# Crystals of space group Cm that contain arsenic, computed band gap, volume per atom and density

The table lists band gap, volume per atom and density for 14 crystals of space group Cm that contain arsenic, calculated with r2SCAN in VASP.

\begin{tabular}{lrrr}
\hline
crystal & band gap (eV) & volume per atom (Å³) & density (g/cm³) \\
\hline
TaMoAs4 & 0.000 & 17.57 & 9.1 \\
TaNbAsN & 0.000 & 14.03 & 10.7 \\
Al2Ga3InAs6 & 0.987 & 23.69 & 4.8 \\
GaIn2SbAs2 & 0.000 & 28.55 & 5.5 \\
Ga3AlAs4 & 1.100 & 22.82 & 4.9 \\
Al4In2SbAs3P2 & 1.245 & 24.76 & 4.2 \\
GaIn4BAs6 & 0.000 & 24.78 & 5.5 \\
Ta2AsP & 0.000 & 16.57 & 11.7 \\
Ga2InAs3 & 0.408 & 24.59 & 5.4 \\
Al3GaIn2Sb3As3 & 0.234 & 27.75 & 4.8 \\
Ga6AsN5 & 0.000 & 13.00 & 6.0 \\
AlSbAsP & 0.000 & 24.87 & 4.3 \\
Al2In4AsPN4 & 0.000 & 17.20 & 5.4 \\
Ga6SbAs2P3 & 0.767 & 22.35 & 4.8 \\
\hline
\end{tabular}

Density is highest for Ta2AsP, at 11.7 g/cm³, and lowest for Al4In2SbAs3P2, at 4.2 g/cm³. As a rule, the band gap is smaller in crystals whose density is higher. Compare Ga2InAs3 and AlSbAsP: density is 5.4 g/cm³ and 4.3 g/cm³, band gap is 0.408 eV and 0.000 eV. So Ga2InAs3 has the higher density but the larger band gap.